This section turns to 19 films that contain vanadium, whose surface energy and mean nearest-neighbour distance were computed with PET-OMat-S as implemented in UPET and are listed in the table that follows.

| crystal | crystal structure | film | surface energy (J/m²) | mean nearest-neighbour distance (Å) |
|---|---|---|---|---|
| HfVB2(100) | Pmn2_1 | 9.2 Å | 2.93 | 2.035 |
| Ta4VC5(010) | Immm | 8.8 Å | 1.13 | 2.131 |
| VSi2(0001) | P6_422 | 12.6 Å | 1.98 | 2.473 |
| VAlC2(10-10) | P6_3mc | 5.7 Å | 1.55 | 1.963 |
| VNi3(100) | I4/mmm | 7.1 Å | 2.69 | 2.431 |
| Ti2VSi3(010) | Amm2 | 3.7 Å | 2.02 | 2.506 |
| V2Cd2O7(110) | C2/m | 10.9 Å | 0.36 | 1.834 |
| NbVC2(10-10) | R-3m | 5.3 Å | 2.88 | 1.980 |
| TaV2W3(010) | Cmmm | 4.4 Å | 2.74 | 2.566 |
| TiVC2(10-10) | R-3m | 3.5 Å | 2.77 | 1.989 |
| VNiSi(110) | half-Heusler | 3.8 Å | 2.05 | 2.272 |
| TiVSi2(010) | Cmmm | 8.4 Å | 1.07 | 2.538 |
| Ta2V3Si(10-10) | P6_3/mmc | 12.7 Å | 2.60 | 2.551 |
| ZrV2CN2(11-20) | P3m1 | 9.1 Å | 1.99 | 1.994 |
| Nb5VN3(010) | Cm | 4.6 Å | 2.36 | 2.018 |
| LiLaVO4(100) | P4/nmm | 7.6 Å | 0.76 | 2.005 |
| TaVO4(010) | Cmmm | 10.1 Å | 0.57 | 1.998 |
| TaVC2(10-10) | R-3m | 5.3 Å | 3.02 | 1.979 |
| VReSi4(100) | C2/m | 3.9 Å | 2.22 | 2.526 |

Of all the crystals listed, TaV2W3(010) shows the largest mean nearest-neighbour distance (2.566 Å), while the smallest mean nearest-neighbour distance belongs to V2Cd2O7(110) (1.834 Å). No clear relation between the mean nearest-neighbour distance and the surface energy emerges from these results. ZrV2CN2(11-20) and TaVO4(010) share almost the same mean nearest-neighbour distance (1.994 Å as against 1.998 Å), and yet the surface energy of ZrV2CN2(11-20), 1.99 J/m², stands clearly apart from the 0.57 J/m² of TaVO4(010).